Using tblite 0.8.0 and GFN1-xTB, we determined the mean nearest-neighbour distance and lattice parameter c of 13 crystals of space group C222 that contain arsenic. The table summarizes these results.

```
crystal,mean nearest-neighbour distance (Å),c (Å)
Ga2InAs3,2.477,5.834
Al3As2P,2.388,5.561
Al4Ga2SbAs4P,2.418,5.681
AlGa2As3,2.447,5.699
In3As2P,2.598,6.042
Ga3AsP2,2.451,5.680
Al2Ga4As5P,2.439,5.691
In3AsP2,2.590,6.003
B6SbAsP4,2.010,4.686
AlGaIn4As2P4,2.488,5.867
Al4GaInAs6,2.424,5.703
Al2Ga3InAs6,2.437,5.726
In6AsP5,2.588,5.990
```

Among these crystals, the mean nearest-neighbour distance was largest for In3As2P, with 2.598 Å, and smallest for B6SbAsP4, with 2.010 Å. Crystals with a larger lattice parameter c mostly showed a larger mean nearest-neighbour distance as well. The comparison of Al4GaInAs6 with Ga3AsP2 ran counter to this: a lattice parameter c of 5.703 Å against 5.680 Å came with a mean nearest-neighbour distance of 2.424 Å against 2.451 Å, so the mean nearest-neighbour distance of Al4GaInAs6 was smaller. Al2Ga3InAs6 and AlGa2As3 formed a further exception: the lattice parameter c of Al2Ga3InAs6 was larger (5.726 Å against 5.699 Å), whereas its mean nearest-neighbour distance was smaller (2.437 Å against 2.447 Å).

Whether every crystal considered here can be synthesised was not addressed by these calculations, and some of them are known only in theory.